# Minimum direct gaps across crystals of space group Cc

I ran PBE+D3(BJ) calculations in GPAW 26.7.0 on 7 crystals of space group Cc, and the table below collects their minimum direct gaps. I used structures that had already been relaxed with PBE. The mean atomic mass needs no calculation. It is fixed by the formula.

```
crystal  minimum direct gap (eV)  mean atomic mass (u)
BiSbTe3                    0.491                142.71
Al2GaP3                    1.984                 36.10
SiGeN2O                    3.638                 28.95
Li2GeS3                    2.392                 30.45
Cu2SnO3                    0.353                 48.97
SnSiO4                     2.884                 35.13
GaSbTe3                    0.652                114.86
```

For minimum direct gap, the range runs from 0.353 eV for Cu2SnO3 up to 3.638 eV for SiGeN2O. Where the mean atomic mass is higher, the minimum direct gap is usually smaller. Compare BiSbTe3 with Cu2SnO3: BiSbTe3 has the higher mean atomic mass (142.71 u versus 48.97 u), but a minimum direct gap (0.491 eV) that is larger than that of Cu2SnO3 (0.353 eV).